# Computed values for crystals that contain gallium: density and volume per atom

Below, the density and volume per atom of 14 crystals that contain gallium are shown. These values were obtained from PBEsol calculations in VASP. The column of mean atomic mass comes from the formula, not from the calculations.

| crystal | structure | density (g/cm³) | mean atomic mass (u) | volume per atom (Å³) |
|---|---|---|---|---|
| LaGaPt2Ge | Pmm2 | 11.707 | 134.28 | 19.0 |
| Al2GaPN2 | Cm | 3.777 | 30.45 | 13.4 |
| GaIn4Sb3As2 | Cm | 5.638 | 104.41 | 30.7 |
| Ga3AlN4 | Cc | 5.446 | 36.52 | 11.1 |
| AlGa3SbP3 | Pmm2 | 4.234 | 56.35 | 22.1 |
| LaAl2Ga5O12 | R3 | 6.002 | 36.67 | 10.1 |
| AlGa3Pb2O8 | P1 | 6.224 | 55.61 | 14.8 |
| Ga8As4P3N | R3m | 4.976 | 60.28 | 20.1 |
| Ga2In3As5 | C2 | 5.508 | 85.85 | 25.9 |
| CsGa7 | R-3m | 5.711 | 77.62 | 22.6 |
| Ga2InBiAs2 | P3m1 | 6.187 | 102.18 | 27.4 |
| AlGa2In2P5 | Imm2 | 4.126 | 55.09 | 22.2 |
| NaLiGa2S4 | I-4 | 2.892 | 37.20 | 21.4 |
| Al8Ga2SbAs5P4 | C2 | 3.615 | 48.78 | 22.4 |

At the top of the range in volume per atom stands GaIn4Sb3As2, with 30.7 Å³. At the bottom stands LaAl2Ga5O12, with 10.1 Å³. A tendency is seen between mean atomic mass and volume per atom. Where the mean atomic mass is higher, the volume per atom is mostly larger too. Against this tendency, the volume per atom of LaGaPt2Ge (19.0 Å³) is smaller than that of Al8Ga2SbAs5P4 (22.4 Å³), although LaGaPt2Ge has a higher mean atomic mass (134.28 u against 48.78 u).

It cannot be concluded from calculations of this kind that every crystal listed can be made. Some of them exist only on paper.